## Calculated change in volume per atom and distance to the site's neighbours of point defects in crystals that contain titanium

For 16 point defects in crystals that contain titanium, the change in volume per atom and distance to the site's neighbours were calculated with PET-OMat-S in UPET 0.3.1, and the results are collected in the table.

| crystal | crystal structure | defect | change in volume (%) | mean distance to neighbours (Å) |
|---|---|---|---|---|
| TiFe2 | P6_3/mmc | 25% Mn | -2.132 | 2.78 |
| TiCdAsP | R3m | 25% O | -1.803 | 2.51 |
| TiAlRu2 | Heusler | Mn-doped, cell of 32 atoms | -0.828 | 2.58 |
| TiSiO4 | I4_1md | 25% V | -0.630 | 1.95 |
| TiAs | P6_3/mmc | Si-doped, cell of 32 atoms | -0.349 | 2.50 |
| Ti3Fe5 | Im-3m | 8.33% Co | -0.212 | 2.50 |
| SrTiO3 | cubic perovskite | 14.3% La | 0.136 | 2.74 |
| Ti2O | CdI2 type | Mn-doped, cell of 27 atoms | 0.288 | 2.28 |
| BaTiO3 | P6_3/mmc | Fe-doped, cell of 30 atoms | 0.609 | 2.05 |
| TiB | Pnma | Mg-doped, cell of 32 atoms | 0.633 | 2.45 |
| HfTi2N3 | P-3m1 | 25% Mo | 0.664 | 2.19 |
| TiNbSi4 | F222 | Zr-doped, cell of 36 atoms | 1.053 | 2.75 |
| Hf3TiN4 | Pm-3m | Zr-doped, cell of 32 atoms | 1.120 | 2.30 |
| BaTiH2Se2 | Pmm2 | Bi-doped, cell of 24 atoms | 3.061 | 2.88 |
| TiMoN2 | P-6m2 | 25% Sn | 4.121 | 2.13 |
| Ti2CrN3 | Immm | 10% Bi | 5.334 | 2.33 |

The change in volume per atom ranges from -2.132 % for TiFe2 with 25% Mn to 5.334 % for Ti2CrN3 with 10% Bi. Knowing the change in volume per atom of a crystal in this table says little about its distance to the site's neighbours. A mean change in volume per atom of 2.810 % is found for the 4 crystals that contain nitrogen, against -0.015 % for all other entries.